Each row gives the calculated substitution energy and maximum atomic spin moment for one of 11 point defects in crystals that contain oxygen. The calculations used LDA, run in SIESTA 5.4.2.

```
crystal,crystal structure,defect,substitution energy (eV),max. spin moment of an atom (μB)
TiMnIn2O6,P-6m2,"Pb-doped, cell of 30 atoms",0.53,3.242
TiSnO4,Cmmm,"V-doped, cell of 24 atoms",2.54,0.878
SrO,rock salt,"N-doped, cell of 32 atoms",5.62,0.793
Ta2O5,Cmmm,"N-doped, cell of 28 atoms",4.50,0.627
Na2SiO3,Cmc2_1,"P-doped, cell of 36 atoms",7.87,0.604
BaZrO3,cubic perovskite,"In-doped, cell of 35 atoms",6.08,0.520
MgSiO3,R-3,"Au-doped, cell of 70 atoms",8.69,0.486
Mg4GeSnO8,P3m1,"Ag-doped, cell of 28 atoms",6.45,0.469
LiAlO2,R-3m,"Cd-doped, cell of 64 atoms",7.28,0.294
MgZnSi2O6,R3,"Sb-doped, cell of 40 atoms",7.21,0.252
BaMoO4,I4_1/a,"Na-doped, cell of 24 atoms",6.12,0.094
```

The maximum atomic spin moment and the substitution energy broadly move in opposite directions across the table. Compare P-doped Na2SiO3 and Na-doped BaMoO4. The maximum atomic spin moment is larger for P-doped Na2SiO3 (0.604 μB) than for Na-doped BaMoO4 (0.094 μB), while the substitution energy is higher for P-doped Na2SiO3 (7.87 eV) than for Na-doped BaMoO4 (6.12 eV). Likewise, the maximum atomic spin moment of Au-doped MgSiO3 is larger than that of Sb-doped MgZnSi2O6 (0.486 μB against 0.252 μB), but its substitution energy, at 8.69 eV, is higher than that of Sb-doped MgZnSi2O6 (7.21 eV). Au-doped MgSiO3 shows the highest substitution energy of the set, 8.69 eV, and Pb-doped TiMnIn2O6 the lowest, 0.53 eV.

Only neutral defects are considered. The pure elements serve as the reservoir for exchanged atoms.